Point defects in crystals that contain tungsten: density of states near the Fermi level and substitution energy

The table lists density of states near the Fermi level and substitution energy for 16 point defects in crystals that contain tungsten, calculated with r2SCAN+rVV10 in the unnamed plane-wave code.

| crystal | crystal structure | defect | DOS within 0.4 eV of the Fermi level (states/eV per atom) | substitution energy (eV) |
|---|---|---|---|---|
| Nb2W | P-3m1 | Mn-doped, +1% biaxial strain in the (0001) plane, cell of 27 atoms | 0.815 | 0.732 |
| Nb4WMo3 | P4/mmm | Cr-doped, cell of 32 atoms | 0.701 | 0.793 |
| Rh3W | P6_3/mmc | Ta-doped, cell of 24 atoms | 0.648 | -1.466 |
| Co3W | P6_3/mmc | Ti-doped, cell of 24 atoms | 0.571 | -1.192 |
| Ir3W | P6_3/mmc | Ni-doped, cell of 24 atoms | 0.565 | 0.587 |
| W2C | P-31m | Cr-doped, cell of 27 atoms | 0.552 | 0.216 |
| TaWSe2S2 | P3m1 | Sb-doped, cell of 24 atoms | 0.542 | 2.265 |
| WN | WC type | Rh-doped, cell of 36 atoms | 0.427 | -0.251 |
| Al2WMo5 | P-4m2 | Ti-doped, cell of 32 atoms | 0.399 | -0.675 |
| NbWSe4 | P-6m2 | Mo-doped, cell of 24 atoms | 0.377 | -0.452 |
| W2N3 | P6_3/mmc | S-doped, cell of 40 atoms | 0.315 | -1.702 |
| WSi2 | I4/mmm | Au-doped, cell of 27 atoms | 0.284 | 2.987 |
| NbW3Se8 | P-6m2 | I-doped, cell of 36 atoms | 0.274 | 1.692 |
| TiW2CN2 | P-6m2 | Mo-doped, cell of 24 atoms | 0.233 | -0.044 |
| NbWS4 | P-6m2 | Sb-doped, cell of 24 atoms | 0.221 | 5.109 |
| WC | WC type | O-doped, cell of 36 atoms | 0.097 | -1.922 |

No clear relation between substitution energy and density of states near the Fermi level is seen in this table. The 3 crystals that contain carbon have a mean density of states near the Fermi level of 0.294 states/eV per atom. The others have a mean of 0.472 states/eV per atom.

Defect energies are for neutral defects and for atoms exchanged with the pure elements.